The rows hold 13 crystals of the NiAs type. Their formation energies are calculated values, obtained with r2SCAN in GPAW 26.7.0. The mean atomic mass was not computed. It is read off the chemical formula.

```
crystal  mean atomic mass (u)  formation energy (eV/atom)
CoP                     44.95                     −0.4208
MoN                     54.98                     −0.4812
RhB                     56.86                     −0.4005
YS                      60.48                     −2.1905
NiAs                    66.81                     −0.2906
TaS                    106.50                     −0.8123
LiBi                   107.96                     −0.1931
PbO                    111.60                     −0.9509
PdSb                   114.09                     −0.4251
InSb                   118.29                     −0.0204
IrAs                   133.57                     −0.1543
PtTe                   161.34                     −0.2095
BaPt                   166.21                     −0.8479
```

Across these rows, mean atomic mass and formation energy vary without a clear pattern. At the top for formation energy stands InSb, with −0.0204 eV/atom. At the bottom stands YS, with −2.1905 eV/atom.